# Table of calculated longitudinal speed of sound and Debye temperature: crystals of space group P-6m2 that contain platinum

For 17 crystals of space group P-6m2 that contain platinum, the longitudinal speed of sound and Debye temperature were calculated with MACE-MPA-0, using MACE. The results are given in the table below.

```
crystal	longitudinal speed of sound (km/s)	elastic Debye temperature (K)
TaPt4Ge	3.646	140
VPt4Ge	3.890	188
Zn3Pt	3.574	244
Ni4PtGe	4.573	251
SrPdPt4	4.005	255
Fe2CoPt	4.447	286
MnFe2Pt	4.190	296
Cu6PtRh	4.427	298
Co4PtGe	4.967	307
NiPtIr6	4.866	332
PtIr9	4.986	340
Y2Fe2Ni6CuPt	5.298	377
NiPtRh6	5.406	380
NiPtRu6	6.381	484
PtRu5	6.364	489
PtRu7	6.569	509
PtRu9	6.699	522
```

The longitudinal speed of sound and the Debye temperature mostly move in the same direction. A crystal with a higher longitudinal speed of sound usually also has a higher Debye temperature. One exception: Ni4PtGe has a higher longitudinal speed of sound than MnFe2Pt (4.573 km/s against 4.190 km/s), while the Debye temperature of Ni4PtGe is lower (251 K against 296 K). The mean Debye temperature is 501 K for the 4 crystals that contain ruthenium, and 284 K for all the others. Of the crystals in the table, PtRu9 has the highest Debye temperature, at 522 K, and TaPt4Ge has the lowest, at 140 K.